**Computed minimum direct gap and density of crystals of three elements**

Here 19 crystals of three elements are listed with minimum direct gap and density. These values were calculated in VASP with LAK.

| crystal | structure | minimum direct gap (eV) | density (g/cm³) |
|---|---|---|---|
| GeSnO4 | P-42_1m | 1.898 | 6.50 |
| W2TeO9 | P4/mmm | 2.163 | 6.45 |
| HfGe2Sn | R3m | 0.880 | 6.05 |
| CdTiO3 | R-3 | 3.602 | 5.63 |
| Ga3InAs4 | P-4m2 | 0.651 | 5.09 |
| ThK2F6 | P-62m | 7.097 | 4.98 |
| BiPSe4 | Cmcm | 0.892 | 4.69 |
| MgZnTe2 | P-4m2 | 2.179 | 4.42 |
| NbAlO4 | I-4m2 | 2.163 | 4.30 |
| NaIO4 | I4_1/a | 2.760 | 4.30 |
| Al2InAs3 | I-4m2 | 1.759 | 4.27 |
| Sr2TeS | R-3m | 2.800 | 4.19 |
| Si4Ge3Sn | Pmm2 | 0.563 | 3.96 |
| MgTiO3 | R-3 | 4.053 | 3.84 |
| AlGa5P6 | P3m1 | 2.456 | 3.71 |
| Rb2PtSi2 | P-3m1 | 0.325 | 3.42 |
| KBeSb | P6_3/mmc | 1.686 | 3.31 |
| CaBe2N2 | I4/mcm | 3.265 | 2.69 |
| TiSiO4 | F-43m | 4.814 | 1.87 |

The density ranges from 1.87 g/cm³ for TiSiO4 to 6.50 g/cm³ for GeSnO4. No clear link between the minimum direct gap and the density appears in these data. Split the table by whether the crystals contain silicon. The 3 that do have a mean density of 3.08 g/cm³. The others have a mean of 4.65 g/cm³.